# Table of degree of spin polarisation near the Fermi level, density of states near the Fermi level and maximum atomic spin moment for crystals that contain manganese

For each of 14 crystals that contain manganese, the degree of spin polarisation near the Fermi level, density of states near the Fermi level and maximum atomic spin moment were calculated with LDA using CP2K 2026.2 and are given in the table below.

```
crystal,structure,degree of spin polarisation (%),DOS within 0.2 eV of the Fermi level (states/eV per atom),max. spin moment of an atom (μB)
MnHSe2,Cmcm,6.8,0.501,3.713
TiMnPb2O6,P4/mmm,93.9,0.154,2.837
Mn5FeGe2,Amm2,23.2,0.827,1.719
MnSi2,I4/mmm,66.8,0.306,1.057
MnGaFeAs,P2_1,61.5,0.649,2.052
MnAs,rock salt,4.3,0.559,3.757
MnAs,Pnma,27.2,0.543,1.867
CaMnSn,P4/nmm,24.6,0.803,3.861
MnZnTe2,P-3m1,2.5,0.467,4.420
MnFe2Si,Heusler,98.0,0.961,2.680
MnNi2Si,Heusler,30.7,0.651,3.385
MnNi2Sn,Heusler,27.3,0.628,3.677
CsMn2P2,I4/mmm,65.8,0.629,1.942
Mg2MnIn,Heusler,40.7,0.537,4.123
```

No clear relation between the density of states near the Fermi level and the maximum atomic spin moment is apparent in these data.